The following change in volume per atom and distance to the site's neighbours of 19 point defects in crystals that contain gold come from calculations I ran in VASP with PBEsol.

```
crystal,crystal structure,defect,change in volume (%),mean distance to neighbours (Å)
Au2Pb,cubic Laves,25% Bi,0.00,3.330
CuAg4AuSn4,Pm,25% Pb,1.61,3.126
Ag3Au3Sn2,P-6m2,25% Bi,2.24,3.019
Ti2CuAu,P4mm,25% Zr,5.05,2.955
AuSb2,Pa-3,"Pb-doped, cell of 24 atoms",0.39,2.879
ScAuSn,half-Heusler,25% Y,2.70,2.860
AgAuTe4,P2/c,"Br-doped, cell of 24 atoms",-0.04,2.857
AgAu2,Immm,10% Ga,-0.38,2.855
Au,fcc,3.7% Co,-1.22,2.830
Au4Pt,R-3m,"Zn-doped, cell of 35 atoms",-0.09,2.820
Au2Bi,cubic Laves,6.25% Cd,0.71,2.805
AgAuPt2,P2/m,25% Ga,-0.93,2.782
CuAuSn2,R3,"Ga-doped, cell of 24 atoms",0.30,2.775
MgAuSb,I-4m2,"12.5% Sn, −2% biaxial strain in the (001) plane",-0.62,2.749
YAgAu4,F-43m,"Pd-doped, cell of 24 atoms",-0.65,2.691
K3AuO,Pm-3m,"F-doped, cell of 35 atoms",-0.11,2.677
Rb3Au3Sb2,R-3m,"Pt-doped, cell of 32 atoms",-0.09,2.610
Au2P3,C2/m,5.56% Te,3.18,2.600
AuPO4,C2/c,12.5% Se,13.58,2.192
```

There is no evident tendency linking distance to the site's neighbours and change in volume per atom among these entries. The change in volume per atom is largest for AuPO4 with 12.5% Se and smallest for Au with 3.7% Co.